Survey of density of states near the Fermi level and defect formation energy in point defects in crystals that contain sulfur

Here are 9 point defects in crystals that contain sulfur with their density of states near the Fermi level and defect formation energy. Every value was computed with PBE+D3(BJ), and the runs were done in GPAW 26.7.0.

```
crystal    crystal structure                                             defect  DOS within 0.4 eV of the Fermi level (states/eV per atom)  defect formation energy (eV)
Nb2TeS3                 P3m1         Nb vacancy (6-fold site), cell of 23 atoms                                                       0.73                          5.91
Pt2Se3S                 P3m1                 Se-on-S antisite, cell of 24 atoms                                                       0.24                          0.09
TaNbMo2S8              P-6m2                 S-on-Mo antisite, cell of 36 atoms                                                       0.42                          5.34
ReWMo2S8                Pmm2  Re-on-Mo antisite (site 1 of 2), cell of 24 atoms                                                       0.23                          1.55
TaWMo2S8                Pmm2                  Ta interstitial, cell of 25 atoms                                                       0.26                         -0.29
Ta2WMoS8                Pmm2          S vacancy (site 2 of 4), cell of 23 atoms                                                       0.25                          3.16
TaWSe2S2               P-6m2                  S-on-W antisite, cell of 24 atoms                                                       0.47                          4.81
NbSnSeS3                P3m1                       Se vacancy, cell of 23 atoms                                                       0.28                          2.23
NbWS4                    R3m          S vacancy (site 1 of 4), cell of 23 atoms                                                       0.41                          3.82
```

The Nb vacancy in Nb2TeS3 stands out with the highest density of states near the Fermi level in the table (0.73 states/eV per atom), and the Re-on-Mo antisite in ReWMo2S8 has the lowest density of states near the Fermi level (0.23 states/eV per atom). There is a general tendency for a higher density of states near the Fermi level to come with a higher defect formation energy, with some exceptions. Not every crystal fits, though. The Re-on-Mo antisite in ReWMo2S8 has a defect formation energy of 1.55 eV against -0.29 eV for the Ta interstitial in TaWMo2S8, but its density of states near the Fermi level, at 0.23 states/eV per atom, is lower than the 0.26 states/eV per atom of the Ta interstitial in TaWMo2S8. Of all the crystals, 4 contain niobium. Their mean density of states near the Fermi level is 0.46 states/eV per atom, against 0.29 states/eV per atom for the remaining ones. The defects are neutral, and their energies refer to atoms exchanged with the pure elements.